Maximum atomic spin moment and volume per atom of crystals of four elements

This table gives calculated maximum atomic spin moment and volume per atom for 12 crystals of four elements. The method is PBEsol, and the calculations were done in VASP.

| crystal | max. spin moment of an atom (μB) | volume per atom (Å³) |
|---|---|---|
| Ba2SrRuS6 (R-3) | 1.20 | 24.9 |
| La2MnCoPb2 (P-4m2) | 3.45 | 24.9 |
| LaMnRuSi2 (I-4m2) | 2.52 | 17.0 |
| CaFeClO2 (C2/m) | 3.27 | 15.6 |
| LiHf2FeO6 (Amm2) | 3.90 | 13.4 |
| Ba2CuWO6 (I4/mmm) | 0.55 | 13.2 |
| Fe2Ni2Pd3Pt (Pmm2) | 3.12 | 13.0 |
| Sr2RuSnO6 (P4/mbm) | 1.00 | 12.5 |
| MnCoNiPd (Pmmm) | 3.13 | 12.0 |
| Fe3NiCuPt (Pm) | 2.61 | 11.9 |
| La2TiGaO6 (R-3) | 0.71 | 11.9 |
| YScMn2O6 (P-3m1) | 3.53 | 11.6 |

The volume per atom of MnCoNiPd is 12.0 Å³, close to the 11.9 Å³ of La2TiGaO6. The maximum atomic spin moment, however, is 3.13 μB for MnCoNiPd and 0.71 μB for La2TiGaO6. No clear trend links the maximum atomic spin moments to the volumes per atom in these data.